The following table summarizes the elastic constant C13, volume per atom, Young's modulus and elastic constant C12 of 11 crystals that contain fluorine, as calculated with Quantum ESPRESSO at the PBEsol level.

| crystal | C13 (GPa) | volume per atom (Å³) | Young's modulus (GPa) | C12 (GPa) |
|---|---|---|---|---|
| La2Br3F3 (P-6) | 44 | 21.3 | 39.6 | 38.16 |
| LiF (wurtzite) | 42 | 10.0 | 54.0 | 45.52 |
| Pb2SbF (P4/mmm) | 30 | 26.9 | 57.0 | 43.43 |
| SrIF (P6_3/mmc) | 20 | 25.3 | 58.1 | 38.99 |
| YHF2 (P4/mmm) | 6 | 19.8 | 67.6 | 12.37 |
| NaInF4 (R-3m) | 36 | 12.8 | 69.4 | 66.51 |
| MgF2 (P6_3/mmc) | 16 | 13.1 | 74.6 | 72.53 |
| CaPbF4 (R-3m) | 64 | 15.2 | 75.9 | 62.73 |
| NaYF4 (R-3m) | 25 | 13.8 | 80.2 | 45.24 |
| NaScF4 (R-3m) | 36 | 12.1 | 86.1 | 62.48 |
| CaZnAsF (P4/nmm) | 40 | 16.9 | 86.4 | 24.78 |

For the crystals in the table, the elastic constant C13 gives no clear indication of the volume per atom. Among the crystals considered, CaPbF4 has the highest elastic constant C13, at 64 GPa, while the lowest elastic constant C13, 6 GPa, is obtained for YHF2.